Each row of the table belongs to one of 11 crystals of space group Pm-3m and shows its electronic permittivity, elastic constant C11 and formation energy, as VASP calculates them with PBE.

| crystal | electronic relative permittivity | C11 (GPa) | formation energy (eV/atom) |
|---|---|---|---|
| Sr3CdF8 | 2.35 | 125 | −3.484 |
| Mg4Se3S | 6.25 | 120 | −1.272 |
| Sr3PbF8 | 2.47 | 112 | −3.555 |
| BaSr3F8 | 2.25 | 108 | −3.922 |
| Ba4Se3O | 5.19 | 85 | −2.013 |
| Ba4TeSe3 | 5.43 | 76 | −1.990 |
| Ca3PI3 | 5.81 | 71 | −1.486 |
| Ba3CaCl8 | 2.95 | 58 | −2.540 |
| K8SeO3 | 3.32 | 48 | −0.982 |
| K8SeS3 | 3.15 | 33 | −1.072 |
| K8Te3Se | 3.45 | 24 | −1.044 |

As a rule, the elastic constant C11 is lower where the formation energy is higher. The tendency does not hold for Mg4Se3S and Ba3CaCl8. Although Mg4Se3S has a higher formation energy (−1.272 eV/atom against −2.540 eV/atom), its elastic constant C11 is higher than that of Ba3CaCl8 (120 GPa against 58 GPa).

The comparison of Sr3CdF8 with BaSr3F8 shows the same kind of departure. With −3.484 eV/atom against −3.922 eV/atom, Sr3CdF8 has the higher formation energy, but its elastic constant C11 of 125 GPa is higher than that of BaSr3F8, which is 108 GPa. Crystals that contain potassium, 3 in this table, reach a mean elastic constant C11 of 35 GPa, while the others average 94 GPa.